Consider the following 15 crystals that contain silver. Their band gaps were calculated using VASP 6.6.1 at the SCAN0 level, and the results are given in the table. Before these calculations were made, each structure was relaxed using HSE06. The mean atomic mass is simply worked out from the formula, and so stands apart from the calculated values.

```
crystal             mean atomic mass (u)  band gap (eV)
Al2CuAgTe4 (P1)                     92.0           1.60
AlAgS2 (I-42d)                      49.7           4.13
Mg2AlAgS4 (I-4)                     39.0           4.47
Ag2GeS3 (Cmc2_1)                    64.1           2.55
CuAgHgSiSe4 (I-4)                   89.5           1.62
MgCuAgSiSe4 (I-4)                   67.5           2.71
Mg2AlAgS4 (I-42m)                   39.0           4.57
Mg2AlAgS4 (Ama2)                    39.0           3.50
AlGaAg2S4 (I-4)                     55.1           3.65
Ba2AgSbO6 (I4/m)                    60.0           3.03
ZnCuAgSiSe4 (I-4)                   72.6           2.26
Mg2AlAgS4 (Aem2)                    39.0           3.75
AlGaAg2S4 (P222_1)                  55.1           3.60
GaCd2AgS4 (I-42m)                   66.3           2.96
AgGaS2 (I-42d)                      60.4           3.15
```

As a general tendency, where the mean atomic mass is higher, the band gap is smaller. Compare AlAgS2 with Mg2AlAgS4 (Ama2). The mean atomic mass of AlAgS2 is higher (49.7 u against 39.0 u), while its band gap is larger (4.13 eV against 3.50 eV). The band gap is largest for Mg2AlAgS4 (I-42m) (4.57 eV) and smallest for Al2CuAgTe4 (1.60 eV). Of the crystals listed, 4 contain copper. Their mean band gap is 2.05 eV, against 3.58 eV for the others.